Table of maximum shift of a host atom, outward shift of the neighbours and gap between filled and empty levels for point defects in crystals that contain selenium

Using the unnamed code with LDA, maximum shift of a host atom, outward shift of the neighbours and gap between filled and empty levels were calculated for 10 point defects in crystals that contain selenium. The table gives the results.

| crystal | crystal structure | defect | max. shift of a host atom (Å) | mean outward shift of neighbours (Å) | gap between filled and empty levels (eV) |
|---|---|---|---|---|---|
| SnPbSeS | – | Pb-on-Se antisite, sheet, cell of 36 atoms | 0.4 | -0.084 | 0.00 |
| Bi3Sb3Te5Se4 | – | Se vacancy (next to 2 Bi and 4 Sb), sheet, cell of 29 atoms | 0.2 | -0.122 | 0.00 |
| AlGaCu2Se4 | I-4 | Al vacancy, cell of 39 atoms | 0.2 | -0.193 | 0.00 |
| ZnCu2GeSe4 | I-4 | Cu-on-Ge antisite, cell of 32 atoms | 0.1 | -0.071 | 0.00 |
| Hg8Te2Se3S3 | P3m1 | Se-on-S antisite (site 1 of 3), cell of 48 atoms | 0.1 | 0.090 | 0.00 |
| In4SeS5 | C2 | S-on-Se antisite, cell of 40 atoms | 0.1 | -0.068 | 0.23 |
| GeSnSeS3 | C2/m | S vacancy (next to 2 Ge and 1 Sn), cell of 23 atoms | 0.7 | 0.097 | 0.28 |
| CaSeS | Cc | Se vacancy, cell of 23 atoms | 0.4 | -0.140 | 0.80 |
| Mg3Cd5Te6Se2 | R3m | Se vacancy (next to 4 Cd), cell of 47 atoms | 0.8 | -0.041 | 0.94 |
| Cd2HgSeS2 | Cm | S vacancy (next to 3 Cd and 1 Hg), cell of 35 atoms | 1.2 | -0.346 | 0.96 |

The gap between filled and empty levels mostly follows the maximum shift of a host atom: the larger the one, the larger the other, with some exceptions. The Pb-on-Se antisite in SnPbSeS and the S-on-Se antisite in In4SeS5 go against this: the Pb-on-Se antisite in SnPbSeS has the larger maximum shift of a host atom (0.4 Å against 0.1 Å), yet its gap between filled and empty levels is smaller, 0.00 eV against 0.23 eV.